For 17 crystals of space group R-3m that contain oxygen, the formation energy, minimum direct gap and mean nearest-neighbour distance were calculated with PBEsol using VASP 6.6.1. The results are given below.

<table>
<tr><th>crystal</th><th>formation energy (eV/atom)</th><th>minimum direct gap (eV)</th><th>mean nearest-neighbour distance (Å)</th></tr>
<tr><td>LiCu3O2</td><td>-0.7639</td><td>1.26</td><td>1.8197</td></tr>
<tr><td>CsPd2O3</td><td>-0.8599</td><td>0.67</td><td>2.1677</td></tr>
<tr><td>Ga2HgPb2O6</td><td>-1.0818</td><td>1.36</td><td>1.9383</td></tr>
<tr><td>Cs2O</td><td>-1.0889</td><td>1.49</td><td>2.8211</td></tr>
<tr><td>Sn2SO3</td><td>-1.2865</td><td>1.84</td><td>2.1831</td></tr>
<tr><td>Li2Co3BiO8</td><td>-1.3772</td><td>0.75</td><td>1.9156</td></tr>
<tr><td>Cs2ZnSeSO6</td><td>-1.4920</td><td>3.71</td><td>1.9421</td></tr>
<tr><td>AlInCu2O4</td><td>-1.5725</td><td>1.29</td><td>1.8935</td></tr>
<tr><td>LaGe2BiO6</td><td>-1.6040</td><td>0.80</td><td>1.9988</td></tr>
<tr><td>ScAlCO</td><td>-1.7693</td><td>1.24</td><td>1.9887</td></tr>
<tr><td>TiGeO4</td><td>-2.3534</td><td>4.06</td><td>1.7491</td></tr>
<tr><td>Sr3As2O8</td><td>-2.3692</td><td>4.00</td><td>1.8785</td></tr>
<tr><td>Mg4ZnO5</td><td>-2.5368</td><td>3.38</td><td>2.1056</td></tr>
<tr><td>Sc3Zn2GaO8</td><td>-2.6981</td><td>2.92</td><td>2.0184</td></tr>
<tr><td>Ba3Nb2O8</td><td>-2.9707</td><td>4.61</td><td>2.0281</td></tr>
<tr><td>Sr3P2O8</td><td>-3.0144</td><td>5.71</td><td>1.7614</td></tr>
<tr><td>Zr3TiO8</td><td>-3.3562</td><td>2.09</td><td>2.1269</td></tr>
</table>

The mean nearest-neighbour distance and the minimum direct gap show no clear relation in this table. Although ScAlCO and Ba3Nb2O8 differ little in mean nearest-neighbour distance, with 1.9887 Å and 2.0281 Å, the minimum direct gap is 1.24 eV for ScAlCO and 4.61 eV for Ba3Nb2O8.